### Results for crystals that contain oxygen: volume per atom and Debye temperature

Scope: 10 crystals that contain oxygen. Quantities: volume per atom and Debye temperature. Method: SevenNet-l3i5+D3(BJ), run in SevenNet 0.13.0. The mean atomic mass is given for reference. It comes from the formula, not from the calculations.

| crystal | volume per atom (Å³) | elastic Debye temperature (K) | mean atomic mass (u) |
|---|---|---|---|
| SiO2 (rutile) | 7.903 | 1082 | 20.03 |
| CaMg4O5 (Immm) | 10.264 | 805 | 21.73 |
| Mg3Ti2ZnSi2O12 (P1) | 10.955 | 568 | 24.11 |
| Mg2GeSnO6 (Cc) | 12.888 | 414 | 33.59 |
| TaNbP2O10 (P4mm) | 12.208 | 514 | 35.41 |
| Zr2GeO6 (P-3m1) | 10.591 | 501 | 39.01 |
| GePbO4 (Cmmm) | 11.954 | 424 | 57.30 |
| ZnSn2O3 (Cmm2) | 17.214 | 206 | 58.47 |
| LaTaPb2O6 (R-3) | 15.529 | 265 | 83.03 |
| LaAgTeO (P3m1) | 25.376 | 144 | 97.59 |

As a rule, the volume per atom is smaller for the crystals whose Debye temperature is higher. The tendency does not hold for Mg3Ti2ZnSi2O12 and Zr2GeO6. Although Mg3Ti2ZnSi2O12 has the higher Debye temperature, 568 K against 501 K, its volume per atom of 10.955 Å³ is larger than the 10.591 Å³ of Zr2GeO6. These calculations do not show whether all of these crystals can be made. Some exist only on paper.